Crystals of space group R-3: effective electron mass and birefringence

Calculations with r2SCAN in the unnamed code give the effective electron mass and birefringence of the 9 crystals of space group R-3 listed here.

| crystal | electron mass (mₑ) | birefringence, extraordinary less ordinary index |
|---|---|---|
| CaTiO3 | 2.823 | −0.225 |
| ZrZnO3 | 1.979 | −0.145 |
| La2AlInO6 | 1.033 | −0.075 |
| MgHfSe3 | 0.926 | −0.134 |
| RbAsF6 | 0.863 | 0.012 |
| La2CdSiO6 | 0.768 | −0.072 |
| Sr2ScBiO6 | 0.626 | −0.023 |
| MgHfF6 | 0.621 | 0.000 |
| TeSO6 | 0.555 | 0.195 |

Among these crystals, the birefringence is highest for TeSO6 and lowest for CaTiO3, at 0.195 and -0.225 respectively. There is a tendency for the effective electron mass to be smaller where the birefringence is higher. The trend does not hold everywhere. Compared with Sr2ScBiO6, RbAsF6 has a higher birefringence (0.012 against -0.023), but its effective electron mass is larger (0.863 mₑ against 0.626 mₑ).